For 12 films that contain nitrogen, the band gap, electron affinity and ionisation energy were computed with GPAW using LDA. The values are collected in the table below. Before these calculations, all structures were relaxed with PBEsol.

| crystal | crystal structure | film | band gap (eV) | electron affinity (eV) | ionisation energy (eV) |
|---|---|---|---|---|---|
| In2PN(11-20) | R3m | 5.7 Å | 0.4 | 4.77 | 5.2 |
| GaInAsN(11-20) | P3m1 | 3.8 Å | 1.9 | 3.57 | 5.5 |
| Si3N4(0001) | P6_3/m | 5.8 Å | 2.3 | 4.13 | 6.5 |
| Y2Al3Ga5N10(11-20) | – | 8 Å, Y at the surface | 1.8 | 2.29 | 4.1 |
| Sc2Al3Ga5N10(11-20) | – | 8 Å, Sc at the surface | 2.1 | 2.68 | 4.8 |
| GaN(110) | – | 10 Å, Ga at the surface | 1.7 | 4.47 | 6.2 |
| Al2GaP2N(100) | Imm2 | 7.2 Å | 0.6 | 4.81 | 5.4 |
| InAlN2(110) | I-42d | 8.3 Å | 0.9 | 4.66 | 5.6 |
| Al3B5As2N10(11-20) | – | 7 Å, As at the surface | 1.9 | 3.73 | 5.7 |
| Ga4SbAsN2(11-20) | – | 7 Å, Sb at the surface | 0.5 | 4.40 | 4.9 |
| Sc2Al3B5N10(11-20) | – | 7 Å, Sc at the surface | 1.9 | 1.55 | 3.4 |
| AlGaPN(11-20) | P3m1 | 7.0 Å | 1.0 | 4.49 | 5.5 |

Crystals with a larger electron affinity tend to have a smaller band gap. The tendency is not without exceptions. Thus Si3N4(0001) has a larger electron affinity than Y2Al3Ga5N10(11-20) (4.13 eV against 2.29 eV), yet its band gap is larger: 2.3 eV compared with 1.8 eV.